Crystals of space group Cm that contain nitrogen, computed mean nearest-neighbour distance and density

For 17 crystals of space group Cm that contain nitrogen, mean nearest-neighbour distance and density were calculated with PBEsol, using Quantum ESPRESSO. The results are tabulated below. Unlike the other columns, mean atomic mass is fixed by the formula.

| crystal | mean atomic mass (u) | mean nearest-neighbour distance (Å) | density (g/cm³) |
|---|---|---|---|
| Al3Ga2InN6 | 34.94 | 1.9196 | 5.05 |
| Zr3Hf3N4 | 86.52 | 2.2557 | 10.34 |
| ScIn3B2N6 | 41.26 | 1.7693 | 5.92 |
| Ti2Ta2CN3 | 63.96 | 2.0455 | 9.02 |
| NaLiSi4N6 | 18.86 | 1.7981 | 3.05 |
| Nb3CrC2N2 | 47.84 | 2.1187 | 7.73 |
| Al2InBN4 | 29.45 | 1.7624 | 4.74 |
| B6AsN5 | 17.48 | 1.6053 | 4.12 |
| YScAlN3 | 33.81 | 2.1809 | 4.98 |
| WMo3N2 | 83.28 | 2.0851 | 11.71 |
| YSc2In3N6 | 50.61 | 2.2695 | 6.81 |
| Al2GaSbN2 | 45.58 | 2.0458 | 5.15 |
| Y4Sc2GaInN8 | 46.38 | 2.2657 | 6.01 |
| NaLiGe4N6 | 33.71 | 1.8857 | 4.77 |
| Nb3VC2N2 | 47.71 | 2.1442 | 7.59 |
| Al2In3BN6 | 41.11 | 1.8466 | 5.70 |
| MgGe2SnN4 | 43.04 | 1.9098 | 5.36 |

- As a rule, the mean nearest-neighbour distance is larger in crystals whose mean atomic mass is higher.
- Compare Ti2Ta2CN3 and YScAlN3: mean atomic mass is 63.96 u and 33.81 u, mean nearest-neighbour distance is 2.0455 Å and 2.1809 Å. So Ti2Ta2CN3 has the higher mean atomic mass but the smaller mean nearest-neighbour distance.
- Likewise, WMo3N2 does not follow the tendency when set against Y4Sc2GaInN8. Its mean atomic mass is higher (83.28 u compared with 46.38 u), and still its mean nearest-neighbour distance is smaller (2.0851 Å compared with 2.2657 Å).
- Of all entries, YSc2In3N6 shows the largest mean nearest-neighbour distance (2.2695 Å) and B6AsN5 the smallest (1.6053 Å).